### Table of band gaps: crystals that contain calcium

Using GPAW, the band gaps of 19 crystals that contain calcium were calculated with rSCAN. The results are set out in the table below. The calculations use structures that had previously been relaxed with r2SCAN. The mean atomic mass needs no calculation of this kind, since it follows from the formula alone.

```
crystal        structure  band gap (eV)  mean atomic mass (u)
CaC2              I4/mmm           1.65                 21.37
CaTiAl2O6            R32           2.49                 23.79
Ca3ZnO4            P-6m2           2.53                 31.20
CaAl2        cubic Laves           0.00                 31.35
CaAl2             P6/mmm           0.00                 31.35
Ca2TiSnO6         P4/mmm           3.38                 34.27
CaCl2             rutile           5.87                 36.99
SrCaTiSnO6          Pmmm           3.29                 39.03
Ca3WO6               R-3           3.76                 40.01
Ca2Ge       antifluorite           0.76                 50.93
CaZrHfPbO6         F-43m           3.60                 61.30
CaGe2             I4/mmm           0.00                 61.78
BaCaHf2O6           Pmm2           4.17                 63.04
CaIn2Si2            P4mm           0.00                 65.18
Cs2Ca2AsP           P4mm           1.92                 75.31
CaLaAuSi3           Amm2           0.00                 76.70
Cs2Ca2SbAs          P4mm           1.99                 90.44
CaI2              rutile           3.74                 97.96
CaSn3         Cu3Au type           0.00                 99.05
```

Ordering the crystals by mean atomic mass does not bring any evident order to their band gap. With a mean atomic mass of 31.20 u, Ca3ZnO4 is very close to CaAl2 (cubic Laves), at 31.35 u. The band gap is another matter: 2.53 eV for Ca3ZnO4, 0.00 eV for CaAl2 (cubic Laves).